## Crystals of space group R3m, calculated density of states near the Fermi level and mean nearest-neighbour distance

Calculations with LDA in CP2K 2026.2 gave the density of states near the Fermi level and mean nearest-neighbour distance of 16 crystals of space group R3m, which are listed here. The mean atomic mass is derived from the formula of each crystal and is not a calculated quantity.

| crystal | DOS within 0.2 eV of the Fermi level (states/eV per atom) | mean nearest-neighbour distance (Å) | mean atomic mass (u) |
|---|---|---|---|
| Sn2C3 | 0.15 | 1.9084 | 54.7 |
| Al2GaAs2N5 | 0.40 | 1.9197 | 34.4 |
| SnGeSiC | 0.03 | 2.0710 | 57.9 |
| GaInSbN | 0.20 | 2.1999 | 80.1 |
| GePb5C4 | 0.15 | 2.2710 | 115.7 |
| MgSiAsP | 0.37 | 2.3361 | 39.6 |
| CdGeP2 | 0.26 | 2.3404 | 61.7 |
| In4SbP2N | 0.11 | 2.4177 | 82.1 |
| ZrTiTe2N | 0.37 | 2.4583 | 81.7 |
| GaAgSeS | 0.34 | 2.4840 | 72.2 |
| CdCoTe2 | 0.83 | 2.5508 | 106.6 |
| CdSnS3 | 0.25 | 2.5590 | 65.5 |
| SiSnSb2 | 0.12 | 2.6285 | 97.6 |
| NiCu2Ag3Bi2 | 0.31 | 2.6949 | 115.9 |
| Tl2GePbTe2 | 0.12 | 2.7721 | 157.3 |
| GaInGe2Te5 | 0.27 | 2.8226 | 107.5 |

The mean atomic mass is mostly higher where the mean nearest-neighbour distance is larger, though not in every case. CdSnS3 and GePb5C4 run against this tendency: CdSnS3 has the larger mean nearest-neighbour distance (2.5590 Å against 2.2710 Å), yet its mean atomic mass is lower (65.5 u against 115.7 u). At 2.8226 Å, the mean nearest-neighbour distance of GaInGe2Te5 is the largest in the set. That of Sn2C3, 1.9084 Å, is the smallest.